In this exercise we look at 10 crystals that contain chromium. Their maximum atomic spin moment and volume per atom were calculated with PBE, using Quantum ESPRESSO, and are listed in the table.

| crystal | structure | max. spin moment of an atom (μB) | volume per atom (Å³) |
|---|---|---|---|
| Cr3Ga2Fe3C2 | P-4m2 | 1.36 | 11.20 |
| KLaCrO4 | Cmcm | 1.50 | 13.31 |
| Sr2CrO4 | I4/mmm | 1.58 | 13.15 |
| CrAl3O6 | R3 | 2.39 | 9.10 |
| CrCoO4 | Cmcm | 2.43 | 11.81 |
| CrCuS2 | P-3m1 | 2.71 | 15.16 |
| NaCrSe2 | C2/m | 2.81 | 21.03 |
| CsCrP2Te7 | C2 | 2.83 | 40.16 |
| HfCrF6 | Fm-3m | 3.23 | 17.42 |
| MnCrTe2 | Imm2 | 3.89 | 23.06 |

On the whole, the volume per atom is larger where the maximum atomic spin moment is larger. Compare CrAl3O6 with KLaCrO4. The maximum atomic spin moment of CrAl3O6 is larger (2.39 μB against 1.50 μB), while its volume per atom is smaller (9.10 Å³ against 13.31 Å³).